Table of minimum direct gaps for crystals that contain zirconium

The following table covers 14 crystals that contain zirconium and gives their minimum direct gaps as calculated with r2SCAN in Quantum ESPRESSO 7.5. These calculations use structures previously relaxed with PBE+D3(BJ). Unlike the other columns, the mean atomic mass follows from the formula rather than from the calculations.

```
crystal,minimum direct gap (eV),mean atomic mass (u)
ZrHfCl8 (P2),4.07,55.33
ZrCl4 (P2/c),4.05,46.60
Zr2Br3Cl5 (P1),3.48,59.94
MgZrO3 (P4mm),3.34,32.71
CaZrI2O2 (P4mm),2.75,69.52
BaZrI2O2 (P4mm),2.25,85.73
ZrS2 (CdI2 type),1.76,51.78
ZrHfS4 (P-3m1),1.73,66.33
ZrTiI8 (C2),1.34,115.43
ZrS2 (P2_1/c),1.31,51.78
ZrS2 (P4_2/nmc),1.25,51.78
ZrPtS4 (P2/m),1.07,69.09
ZrS2 (I4_1/amd),0.89,51.78
ZrHfTi2S8 (P3m1),0.53,51.83
```

The minimum direct gap gives no useful indication of the mean atomic mass here. ZrHfCl8 has the largest minimum direct gap in the table, at 4.07 eV, and ZrHfTi2S8 the smallest, at 0.53 eV.

Some of these crystals exist only on paper, and calculations of this kind do not show whether all of them can be made.